# Table of mean nearest-neighbour distance, elastic constant C44, Young's modulus and elastic constant C11 for elemental crystals

This table gives calculated mean nearest-neighbour distance, elastic constant C44, Young's modulus and elastic constant C11 for 14 elemental crystals. The method is PBE, and the program is the unnamed code.

| crystal | structure | mean nearest-neighbour distance (Å) | C44 (GPa) | Young's modulus (GPa) | C11 (GPa) |
|---|---|---|---|---|---|
| Ba | bcc | 4.3462 | 10.4 | 14.2 | 12 |
| Sr | fcc | 4.2611 | 5.3 | 15.8 | 24 |
| Sr | bcc | 4.1191 | 14.3 | 15.9 | 14 |
| Al | fcc | 2.8568 | 35.0 | 83.4 | 114 |
| Pd | hcp | 2.7668 | 27.0 | 99.6 | 226 |
| Ir | fcc | 2.7376 | 256.8 | 548.7 | 586 |
| Pd | Fd-3m | 2.7310 | 65.2 | 137.6 | 197 |
| Rh | hcp | 2.6985 | 73.7 | 276.1 | 427 |
| As | R-3m | 2.5499 | 30.7 | 65.7 | 128 |
| Fe | bcc | 2.4531 | 106.0 | 229.1 | 283 |
| Ni | Fd-3m | 2.4327 | 87.9 | 201.6 | 255 |
| Si | P6_3/mmc | 2.3637 | 48.7 | 149.8 | 181 |
| C | diamond | 1.5465 | 557.5 | 1110.3 | 1050 |
| C | P6_3/mmc | 1.5420 | 458.6 | 1119.7 | 1182 |

Crystals with a higher elastic constant C11 mostly have a higher Young's modulus as well. The tendency does not hold for Pd (hcp) and Si. The elastic constant C11 of Pd (hcp) is higher (226 GPa against 181 GPa), but its Young's modulus is lower (99.6 GPa against 149.8 GPa). The Young's modulus ranges from 14.2 GPa for Ba to 1119.7 GPa for C (P6_3/mmc).